Results for crystals that contain iron: mean nearest-neighbour distance and density

Below are mean nearest-neighbour distance and density for 9 crystals that contain iron. These are calculated values, obtained with PET-MAD-S 1.6 in UPET. Mean atomic masses are given from the formula and are not calculation results.

| crystal | mean nearest-neighbour distance (Å) | mean atomic mass (u) | density (g/cm³) |
|---|---|---|---|
| FeIr3 (Cu3Au type) | 2.66 | 158.13 | 19.7 |
| BaFe2AsP (I4mm) | 2.44 | 70.98 | 6.3 |
| Zr2Fe4SnC (P4/mmm) | 2.53 | 67.07 | 8.5 |
| LaFe2Si2 (I4/mmm) | 2.44 | 61.35 | 6.2 |
| Fe2SiP (Pmc2_1) | 2.24 | 42.69 | 6.4 |
| Fe2S3 (R-3c) | 2.22 | 41.57 | 5.1 |
| BaAl9Fe2 (P6/mmm) | 2.52 | 40.99 | 3.8 |
| NaLiFe2P2 (P4mm) | 2.39 | 33.93 | 3.7 |
| Ca2FeMoO6 (P2_1/c) | 2.01 | 32.79 | 5.0 |

Crystals with a higher density mostly have a higher mean atomic mass as well. Zr2Fe4SnC and BaFe2AsP go against this tendency. Zr2Fe4SnC has the higher density of the two (8.5 g/cm³ against 6.3 g/cm³). Yet its mean atomic mass is lower: 67.07 u against 70.98 u. The volume per atom of BaFe2AsP is 18.746 Å³, against 13.094 Å³ for Zr2Fe4SnC. This explains why BaFe2AsP is less dense despite its heavier atoms. Density is mean atomic mass over volume per atom. FeIr3 and NaLiFe2P2 mark the two ends of the density range. The value is 19.7 g/cm³ for FeIr3 and 3.7 g/cm³ for NaLiFe2P2.